Minimum direct gaps of crystals of four elements

VASP 6.6.1 was used with PBEsol to calculate minimum direct gaps. The calculations cover 9 crystals of four elements. The table below gives the results. The column for mean atomic mass does not come from the calculations. It is derived from the formula of each crystal.

| crystal | structure | mean atomic mass (u) | minimum direct gap (eV) |
|---|---|---|---|
| KLi3GeO4 | P-1 | 21.8 | 3.59 |
| Ti2GeSnO6 | P4/mmm | 38.3 | 1.37 |
| Ba3Sn4PbO12 | Pmm2 | 64.3 | 1.28 |
| Mg4SnTe4Se | R3m | 80.5 | 1.10 |
| BeCd5Se3S3 | P3m1 | 75.3 | 0.72 |
| Fe2SnPbO6 | R3 | 53.4 | 0.41 |
| La4GaCuO8 | C2/m | 58.4 | 0.37 |
| NaCdCuTe2 | P-4m2 | 90.8 | 0.27 |
| Al2Ga3InSb6 | Cm | 92.4 | 0.16 |

The minimum direct gap is largest for KLi3GeO4 (3.59 eV) and smallest for Al2Ga3InSb6 (0.16 eV). In this table, a higher mean atomic mass tends to go with a smaller minimum direct gap. The tendency has exceptions. The tendency does not hold for every pair. For Mg4SnTe4Se, the mean atomic mass is higher than for La4GaCuO8 (80.5 u and 58.4 u), but the minimum direct gap is larger (1.10 eV and 0.37 eV).